Using LAK calculations run in VASP, the minimum direct gaps were determined for 7 crystals that contain silicon. The results are shown below. All structures entering these calculations had previously been relaxed with PBE. The mean atomic mass given in the table is not a calculated result but follows directly from the chemical formula.

\begin{tabular}{lrrr}
\hline
crystal & structure & mean atomic mass (u) & minimum direct gap (eV) \\
\hline
Cu4SiCO6 & C2 & 32.52 & 1.8 \\
Cd2SiSnN4 & Pc & 53.46 & 1.2 \\
SiC & zinc blende & 20.05 & 5.5 \\
MgSiN2 & Pna2\_1 & 20.10 & 5.4 \\
LuTaSi2O8 & I-4 & 45.01 & 4.1 \\
Si3N4 & Fd-3m & 20.04 & 4.3 \\
Si4Ge5Sn & R3m & 59.42 & 0.2 \\
\hline
\end{tabular}

- Of the crystals listed, SiC has the largest minimum direct gap (5.5 eV), while the smallest minimum direct gap belongs to Si4Ge5Sn (0.2 eV).
- The minimum direct gap and the mean atomic mass broadly move in opposite directions. Where the minimum direct gap is larger, the mean atomic mass is usually lower.
- Comparing SiC with Si3N4 shows a departure from the tendency: SiC has the larger minimum direct gap (5.5 eV versus 4.3 eV) but the higher mean atomic mass (20.05 u versus 20.04 u).